Calculated mean nearest-neighbour distance and minimum direct gap for crystals of two elements

The table below lists the mean nearest-neighbour distance and minimum direct gap of 9 crystals of two elements, calculated with revPBE+D3(BJ) in CP2K 2026.2. The mean atomic mass needs no calculation, since it follows from the formula alone.

<table>
<tr><th>crystal</th><th>mean nearest-neighbour distance (Å)</th><th>minimum direct gap (eV)</th><th>mean atomic mass (u)</th></tr>
<tr><td>Ge3N4 (Fd-3m)</td><td>1.93</td><td>2.158</td><td>39.13</td></tr>
<tr><td>CaS (rock salt)</td><td>2.82</td><td>3.390</td><td>36.07</td></tr>
<tr><td>AlCl3 (C2/m)</td><td>2.32</td><td>5.197</td><td>33.33</td></tr>
<tr><td>CaF2 (fluorite)</td><td>2.39</td><td>7.599</td><td>26.02</td></tr>
<tr><td>In2S3 (R-3c)</td><td>2.55</td><td>0.762</td><td>65.16</td></tr>
<tr><td>MgS2 (R-3m)</td><td>2.24</td><td>1.135</td><td>29.48</td></tr>
<tr><td>SrS (rock salt)</td><td>2.99</td><td>2.982</td><td>59.84</td></tr>
<tr><td>CdS (wurtzite)</td><td>2.53</td><td>1.317</td><td>72.23</td></tr>
<tr><td>LiCl (rock salt)</td><td>2.50</td><td>6.973</td><td>21.20</td></tr>
</table>

The minimum direct gap ranges from 0.762 eV for In2S3 to 7.599 eV for CaF2. There is a general tendency for the mean atomic mass to fall as the minimum direct gap rises: a larger minimum direct gap mostly goes with a lower mean atomic mass. Compare SrS with MgS2: SrS has the larger minimum direct gap (2.982 eV against 1.135 eV) but the higher mean atomic mass (59.84 u against 29.48 u).